Computed densities of states near the Fermi level of crystals that contain zirconium

For 8 crystals that contain zirconium, I calculated the densities of states near the Fermi level with WC in GPAW, and the results are in the table below. For the geometries, I used structures relaxed with PBEsol. The mean atomic mass in the table is not a calculated result. It follows directly from the formula.

```
crystal     structure  DOS within 0.2 eV of the Fermi level (states/eV per atom)  mean atomic mass (u)
ZrHfPd2Si4         Pm                                                      0.372                 74.36
ZrHfCrN3         I4mm                                                      0.355                 60.62
Zr3Ta2Al          R32                                                      1.079                110.43
ZrTiSi2        P2_1/m                                                      0.291                 48.82
Zr2NbCN2         Imm2                                                      0.331                 52.56
ZrTiPd2Si4         Pm                                                      0.413                 58.03
ZrWSi            Ima2                                                      0.546                101.05
ZrGeSb         P4/nmm                                                      0.347                 95.20
```

Where the mean atomic mass is higher, the density of states near the Fermi level tends to be higher too. Against this, ZrGeSb has a higher mean atomic mass than ZrTiPd2Si4 (95.20 u against 58.03 u), while its density of states near the Fermi level is lower: 0.347 states/eV per atom against 0.413 states/eV per atom. The highest density of states near the Fermi level belongs to Zr3Ta2Al (1.079 states/eV per atom), while ZrTiSi2 has the lowest (0.291 states/eV per atom).